**Oxygen vacancies, calculated defect formation energy, maximum shift of a host atom and gap between filled and empty levels**

The table lists defect formation energy, maximum shift of a host atom and gap between filled and empty levels for 8 oxygen vacancies. All values were calculated with LDA in VASP.

| crystal | crystal structure | defect | defect formation energy (eV) | max. shift of a host atom (Å) | gap between filled and empty levels (eV) |
|---|---|---|---|---|---|
| PbTiO3 | P4mm | O vacancy (next to 2 Ti), cell of 29 atoms | 5.37 | 0.134 | 0.00 |
| Ba2SrTi3O9 | P4mm | O vacancy (site 3 of 6), cell of 29 atoms | 5.95 | 0.119 | 0.00 |
| YNbO4 | P2_1 | O vacancy (next to 2 Nb, 3 O and 2 Y), cell of 23 atoms | 5.79 | 0.092 | 0.07 |
| LaYO3 | P2_1/m | O vacancy (next to 3 La and 1 Y), cell of 29 atoms | 7.24 | 0.108 | 0.53 |
| GeSnO4 | Cmmm | O vacancy (next to 1 Ge and 2 Sn), cell of 23 atoms | 4.38 | 0.199 | 1.51 |
| NaIO4 | I4_1/a | O vacancy, cell of 23 atoms | -0.08 | 0.341 | 1.74 |
| Mg2ZnO3 | P2_1/m | O vacancy (next to 5 Mg and 1 Zn), cell of 23 atoms | 6.65 | 0.491 | 2.15 |
| Ga2O3 | R-3c | O vacancy, cell of 39 atoms | 1.65 | 0.297 | 2.30 |

Of all crystals listed, the O vacancy in Mg2ZnO3 has the largest maximum shift of a host atom (0.491 Å) and the O vacancy in YNbO4 the smallest (0.092 Å). In most cases, the crystal with the larger maximum shift of a host atom also has the larger gap between filled and empty levels. The tendency does not hold for the O vacancy in PbTiO3 and the O vacancy in LaYO3. Here the O vacancy in PbTiO3 has the larger maximum shift of a host atom, 0.134 Å against 0.108 Å, but a smaller gap between filled and empty levels, 0.00 eV against 0.53 eV. Defect energies are given for neutral defects. Atoms are exchanged with the pure elements.